Listed below are the band gap and density of 12 crystals of space group R3, as calculated with WC in SIESTA.

\begin{tabular}{lrr}
\hline
crystal & band gap (eV) & density (g/cm³) \\
\hline
Pt4Pb7Sb & 0.000 & 12.7 \\
InAg4Bi & 0.000 & 10.3 \\
GaIn2BiO6 & 1.547 & 7.8 \\
Co3PdSi4 & 0.000 & 7.2 \\
TiFe2BiO6 & 0.000 & 6.7 \\
ZnCd5Te6 & 0.797 & 5.8 \\
ZnCd5Se6 & 0.722 & 5.6 \\
NaNb2CuO6 & 0.783 & 5.4 \\
ZnCd5S6 & 1.347 & 4.7 \\
Al3GaO6 & 4.539 & 4.6 \\
Sc2AlGaO6 & 4.630 & 4.6 \\
Al3GaS6 & 1.798 & 3.2 \\
\hline
\end{tabular}

In the sequence ZnCd5S6 1.347 eV, ZnCd5Se6 0.722 eV, ZnCd5Te6 0.797 eV, only one element changes, moving down its group, yet the band gap neither increases nor decreases throughout. In most cases, the band gap is smaller where the density is higher. One deviation is seen for GaIn2BiO6 compared with ZnCd5Se6: the density is higher for GaIn2BiO6 (7.8 g/cm³) than for ZnCd5Se6 (5.6 g/cm³), whereas the band gap of GaIn2BiO6 (1.547 eV) is larger than that of ZnCd5Se6 (0.722 eV). A mean band gap of 3.656 eV is obtained for the 3 crystals that contain aluminium, and one of 0.577 eV for the rest.